In this section we turn to 6 crystals of space group C2/m, whose band gap and net spin moment per atom were calculated with HSE03 using VASP 6.6.1 and are set out in the table below. The geometries on which these values rest were obtained earlier by relaxation with r2SCAN. The column of mean atomic masses is derived from the formulae and does not depend on the calculations.

| crystal | band gap (eV) | net moment per atom (μB) | mean atomic mass (u) |
|---|---|---|---|
| FeRuBi2O6 | 0.000 | 0.60 | 67.09 |
| HfTi2TaO8 | 0.000 | 0.08 | 48.60 |
| NaNiO2 | 1.583 | 0.25 | 28.42 |
| LiVPO5 | 2.631 | 0.12 | 21.11 |
| CuH4Cl2O2 | 2.726 | 0.11 | 18.94 |
| CoH4Cl2O2 | 4.141 | 0.33 | 18.43 |

The net spin moments per atom range from 0.08 μB for HfTi2TaO8 up to 0.60 μB for FeRuBi2O6. In this table the mean atomic mass does not follow the net spin moment per atom in any evident manner.